**Defect formation energy, gap between filled and empty levels and outward shift of the neighbours of point defects in crystals that contain zinc**

Here we collect 6 point defects in crystals that contain zinc. For each, the defect formation energy, gap between filled and empty levels and outward shift of the neighbours were calculated with PBEsol, using Quantum ESPRESSO 7.5.

| crystal | crystal structure | defect | defect formation energy (eV) | gap between filled and empty levels (eV) | mean outward shift of neighbours (Å) |
|---|---|---|---|---|---|
| ZnCd2Te3 | I-4m2 | Zn-on-Cd antisite, cell of 30 atoms | 0.0 | 0.7 | -0.145 |
| MgZnO2 | P3m1 | Zn-on-Mg antisite, cell of 36 atoms | 2.4 | 1.6 | 0.008 |
| ZnCd5O6 | P-3m1 | O vacancy (site 1 of 3), cell of 35 atoms | 2.9 | 0.0 | -0.058 |
| ScZnInO4 | R3m | Zn vacancy, cell of 27 atoms | 5.8 | 0.1 | 0.236 |
| Zn2Al3GaO8 | R-3m | Zn vacancy, cell of 27 atoms | 6.5 | 0.0 | 0.085 |
| Mg3ZnO4 | Pm-3m | Mg vacancy, cell of 31 atoms | 7.6 | 0.0 | 0.112 |

Crystals with a higher defect formation energy mostly have a smaller gap between filled and empty levels, although this is a tendency rather than a strict rule. Not every pair follows this. Although the Zn-on-Mg antisite in MgZnO2 has a higher defect formation energy than the Zn-on-Cd antisite in ZnCd2Te3 (2.4 eV against 0.0 eV), its gap between filled and empty levels is larger (1.6 eV against 0.7 eV).